# Debye temperature and Young's modulus for a set of crystals of two elements

In SIESTA 5.4.2, we ran RPBE calculations on 9 crystals of two elements. The table holds the resulting Debye temperature and Young's modulus.

| crystal | elastic Debye temperature (K) | Young's modulus (GPa) |
|---|---|---|
| SiO2 (P3_221) | 563.3 | 93.38 |
| AlRu (CsCl type) | 509.8 | 266.63 |
| HfN (rock salt) | 484.7 | 377.13 |
| ZrO2 (I4_1/amd) | 394.9 | 106.02 |
| ScPt (CsCl type) | 262.3 | 124.79 |
| CdS (zinc blende) | 218.7 | 45.49 |
| MgTe (wurtzite) | 186.8 | 31.92 |
| MgCd3 (P-6m2) | 152.0 | 29.58 |
| HgTe (zinc blende) | 134.5 | 35.69 |

The Debye temperature ranges from 134.5 K for HgTe to 563.3 K for SiO2. The Young's modulus and the Debye temperature tend to move together in this table, although not every pair of crystals follows the pattern. HfN and SiO2 go against this tendency. The Young's modulus is 377.13 GPa for HfN and 93.38 GPa for SiO2, so it is higher for HfN, but the Debye temperature of HfN is lower: 484.7 K compared with 563.3 K.